**Density, mean nearest-neighbour distance and band gap across crystals that contain zirconium**

The table below holds calculated values of density, mean nearest-neighbour distance and band gap for 10 crystals that contain zirconium. All of them come from revPBE runs in the unnamed code. These results say nothing about whether every crystal here can actually be made. Some are known only from calculations.

| crystal | density (g/cm³) | mean nearest-neighbour distance (Å) | band gap (eV) |
|---|---|---|---|
| ZrN (rock salt) | 7.13 | 2.31 | 0.000 |
| ZrIr3 (Cu3Au type) | 17.46 | 2.82 | 0.000 |
| Zr4Co7Ge6 (Im-3m) | 8.11 | 2.53 | 0.000 |
| Zr3HfS8 (P-4m2) | 4.63 | 2.56 | 0.919 |
| Ba2ZrSnO6 (P4/mmm) | 6.38 | 2.28 | 1.901 |
| Zr2Pb3O7 (I4/mmm) | 8.05 | 2.23 | 2.171 |
| BaZrHfPbO6 (Pmmm) | 7.84 | 2.28 | 3.340 |
| SrZrO3 (I4/mcm) | 5.22 | 2.22 | 3.626 |
| Sr2ZrHfO6 (I4/m) | 6.26 | 2.21 | 3.835 |
| Zr3HfO8 (P-4m2) | 6.83 | 2.08 | 4.138 |

Zr2Pb3O7 and Sr2ZrHfO6 have nearly the same mean nearest-neighbour distance (2.23 Å and 2.21 Å) but clearly different band gaps (2.171 eV and 3.835 eV). The table shows a tendency for the band gap to decrease as the mean nearest-neighbour distance increases.

Compare Zr3HfS8 with ZrN: Zr3HfS8 has the larger mean nearest-neighbour distance (2.56 Å versus 2.31 Å) but the larger band gap (0.919 eV versus 0.000 eV). The 6 crystals that contain oxygen have a mean band gap of 3.168 eV, the others one of 0.230 eV.